### The minimum direct gaps of crystals that contain zirconium as calculated

Calculations with HSE06 in VASP supply the minimum direct gaps of 11 crystals that contain zirconium, and the table collects the results. The structures used here were not relaxed with the same method but had been relaxed beforehand with PBE+D3(BJ). While the other values are calculated, the mean atomic mass simply follows from the chemical formula of each crystal.

```
crystal            minimum direct gap (eV)  mean atomic mass (u)
ZrHf3Se8 (P2/m)                      1.026                   105
ZrHf2Se6 (C2/m)                      1.123                   102
ZrHf3Se3S5 (Pm)                      1.190                    85
ZrHf3Se4S4 (Pm)                      1.314                    89
ZrPtSe2S2 (P2/m)                     1.478                    85
ZrSe2 (CdI2 type)                    1.646                    83
ZrHfS4 (P2/m)                        1.666                    66
ZrHf2Se5S (P3m1)                     1.669                    97
ZrPI (P3m1)                          2.426                    83
ZrCl4 (C2/c)                         4.802                    47
ZrHfCl8 (P2)                         4.905                    55
```

As a tendency, the crystals whose mean atomic mass is higher show a smaller minimum direct gap, even if a few do not fit. Compare ZrHf2Se5S with ZrHf3Se3S5: ZrHf2Se5S has the higher mean atomic mass, 97 u against 85 u, while its minimum direct gap of 1.669 eV is larger than the 1.190 eV of ZrHf3Se3S5.